## Calculated formation energy, band gap and lattice parameter a of crystals of space group P4/nmm that contain fluorine

Here we list 7 crystals of space group P4/nmm that contain fluorine together with their formation energy, band gap and lattice parameter a. The values are results of rev-vdW-DF2 calculations that we run in Quantum ESPRESSO 7.5. The mean atomic mass is not a calculated result. It follows from the formula.

| crystal | formation energy (eV/atom) | mean atomic mass (u) | band gap (eV) | a (Å) |
|---|---|---|---|---|
| PbBrF | -1.849 | 102.0 | 2.52 | 4.19 |
| BaGeF4 | -3.105 | 47.7 | 4.00 | 4.30 |
| SnPbF4 | -2.420 | 67.0 | 3.42 | 4.38 |
| BaSnF4 | -3.245 | 55.3 | 3.57 | 4.39 |
| CaPbF4 | -3.053 | 53.9 | 4.17 | 4.42 |
| SrPbF4 | -3.135 | 61.8 | 4.19 | 4.50 |
| BaPbF4 | -3.170 | 70.1 | 4.15 | 4.58 |

In most cases, a larger lattice parameter a goes together with a larger band gap. One departure is seen for SnPbF4, whose lattice parameter a of 4.38 Å is larger than the 4.30 Å of BaGeF4, while its band gap of 3.42 eV is smaller than the 4.00 eV of BaGeF4.